The table below lists the band gap on the k-point mesh, formation energy, maximum atomic spin moment and volume per atom of 13 crystals that contain lutetium, calculated with PBE+U in VASP 6.6.1. Gaps under 0.1 eV are given as zero.

| crystal | structure | gap on the k-point mesh (eV) | formation energy (eV/atom) | max. spin moment of an atom (μB) | volume per atom (Å³) |
|---|---|---|---|---|---|
| Eu2Lu3Si3 | P6_3/mcm | 0.0 | -0.444 | 6.7 | 25.62 |
| Sr2LuCr3O8 | P4/mmm | 0.0 | -2.827 | 2.8 | 12.56 |
| Gd3LuMn2Ga6 | C2/m | 0.0 | -0.454 | 6.9 | 20.15 |
| LiLuCrO4 | P4/nmm | 0.0 | -2.682 | 2.3 | 11.32 |
| Gd2Lu3Si3 | P6_3/mcm | 0.0 | -0.640 | 7.0 | 24.04 |
| Lu3CrPbO8 | Cmcm | 0.7 | -3.049 | 1.1 | 13.71 |
| NaLuMn6O8 | R3 | 0.7 | -2.101 | 4.5 | 12.18 |
| LuCoGe2O7 | Cmme | 0.8 | -2.364 | 2.0 | 11.07 |
| Lu2Cr2O7 | I4_1/amd | 0.9 | -2.989 | 2.1 | 11.08 |
| NaLuCo6O8 | R-3 | 1.0 | -1.606 | 2.6 | 11.26 |
| LuMn3Fe4O12 | Immm | 1.2 | -2.061 | 4.3 | 10.55 |
| Lu3VO7 | C222_1 | 1.6 | -3.580 | 0.0 | 12.21 |
| Lu3ScV4O16 | C222 | 2.9 | -3.170 | 0.0 | 12.84 |

On the whole, the formation energy is higher where the maximum atomic spin moment is larger. Compare Sr2LuCr3O8 with LuCoGe2O7: Sr2LuCr3O8 has the larger maximum atomic spin moment (2.8 μB against 2.0 μB) but the lower formation energy (-2.827 eV/atom against -2.364 eV/atom). Comparing Gd2Lu3Si3 with Eu2Lu3Si3 gives another counter-example: the maximum atomic spin moment of Gd2Lu3Si3 is 7.0 μB and that of Eu2Lu3Si3 is 6.7 μB, so Gd2Lu3Si3 has the larger maximum atomic spin moment, but its formation energy is lower, at -0.640 eV/atom against -0.444 eV/atom.